### Computed density and mean nearest-neighbour distance of crystals that contain hafnium

This entry records density and mean nearest-neighbour distance of 9 crystals that contain hafnium. The values were calculated with PBE, using the unnamed plane-wave code. The mean atomic mass was not calculated but followed from the formula.

| crystal | structure | density (g/cm³) | mean atomic mass (u) | mean nearest-neighbour distance (Å) |
|---|---|---|---|---|
| HfC | P3m1 | 9.659 | 95.25 | 1.9298 |
| Hf9Ta3In10 | C2/m | 11.307 | 149.88 | 2.9570 |
| Hf2In3Au3 | P-4m2 | 13.221 | 161.54 | 3.0305 |
| HfPbH6 | R-3m | 8.868 | 48.97 | 2.0430 |
| ZrHfSiGeO8 | Pm | 5.950 | 41.54 | 1.7985 |
| HfMoC2 | P-3m1 | 10.372 | 74.62 | 2.2660 |
| Hf3Ge3N8 | Cc | 6.864 | 61.82 | 1.9090 |
| Ba2HfMnO6 | P4/mmm | 7.449 | 60.41 | 2.1576 |
| HfTiSi4 | C2/m | 6.084 | 56.45 | 2.5249 |

On the whole, a higher mean atomic mass went with a higher density in this table. Against this tendency, Hf3Ge3N8 had a higher mean atomic mass than HfPbH6 (61.82 u and 48.97 u) but a lower density (6.864 g/cm³ and 8.868 g/cm³).

Although the atoms of Hf3Ge3N8 were heavier on average than those of HfPbH6, Hf3Ge3N8 was the less dense of the two, because its atoms took up more room (15.0 Å³ per atom against 9.2 Å³). Since density is the mean atomic mass divided by the volume per atom, this accounts for the difference. The highest density was found for Hf2In3Au3, at 13.221 g/cm³. The lowest density was that of ZrHfSiGeO8, at 5.950 g/cm³.